Results for crystals of space group Pm: maximum zone-centre phonon frequency without LO shift and volume per atom

Listed below are 14 crystals of space group Pm with their maximum zone-centre phonon frequency without LO shift and volume per atom. All values were calculated with SevenNet-0+D3(BJ) in SevenNet 0.13.0.

| crystal | max. phonon at Γ, no LO shift (cm⁻¹) | volume per atom (Å³) |
|---|---|---|
| Zr2TiPb3O9 | 718 | 14.283 |
| LaLuSc2O6 | 649 | 12.780 |
| MgHg3O4 | 501 | 16.291 |
| NbInP2Br2 | 381 | 23.996 |
| Mo4TeSe7 | 346 | 20.739 |
| Mo4Te3Se5 | 319 | 22.015 |
| HfSn3SeS7 | 304 | 22.287 |
| HfPtSe2S2 | 297 | 20.387 |
| Ga3In5Se5S3 | 295 | 26.724 |
| GaIn3Se2S2 | 286 | 26.819 |
| MgHg3Se4 | 271 | 28.687 |
| MgCd2HgTe4 | 252 | 34.452 |
| ScBi2SbTe4Se2 | 188 | 30.001 |
| InSb3Te5Se | 167 | 30.214 |

The maximum zone-centre phonon frequency without LO shift is highest for Zr2TiPb3O9 (718 cm⁻¹) and lowest for InSb3Te5Se (167 cm⁻¹). Where the maximum zone-centre phonon frequency without LO shift is higher, the volume per atom is mostly smaller. Against this tendency, NbInP2Br2 has a higher maximum zone-centre phonon frequency without LO shift than HfPtSe2S2 (381 cm⁻¹ against 297 cm⁻¹) and still a larger volume per atom (23.996 Å³ against 20.387 Å³).